**Volume per atom, formation energy and density for a set of crystals of three elements**

The table lists the volume per atom, formation energy and density of 8 crystals of three elements, calculated with PET-MAD-S 1.6 in UPET.

| crystal | volume per atom (Å³) | formation energy (eV/atom) | density (g/cm³) |
|---|---|---|---|
| WMoC2 (P-6m2) | 10.5 | -0.2088 | 12.02 |
| Si3GeC4 (R3m) | 10.7 | 0.6127 | 3.96 |
| W2Si3C5 (I-4m2) | 11.3 | 0.1023 | 7.53 |
| CdSiN2 (P3m1) | 12.1 | -0.2456 | 5.77 |
| Mg2SbN3 (Cmc2_1) | 13.6 | -0.5452 | 4.32 |
| LaPt2Sn (P4/mmm) | 21.4 | -0.7581 | 12.55 |
| La2Be3As4 (P-6m2) | 24.2 | -0.7445 | 4.62 |
| Pt4Pb7Sb (R3) | 25.5 | -0.2155 | 12.75 |

A higher formation energy is mostly accompanied by a smaller volume per atom. Compared with Mg2SbN3, Pt4Pb7Sb has a higher formation energy (-0.2155 eV/atom against -0.5452 eV/atom), while its volume per atom is larger (25.5 Å³ against 13.6 Å³). The volume per atom of Pt4Pb7Sb, 25.5 Å³, is the maximum of the set. The minimum, 10.5 Å³, belongs to WMoC2. Crystals that contain carbon (3 in total) show a mean volume per atom of 10.8 Å³, compared with 19.4 Å³ for the others.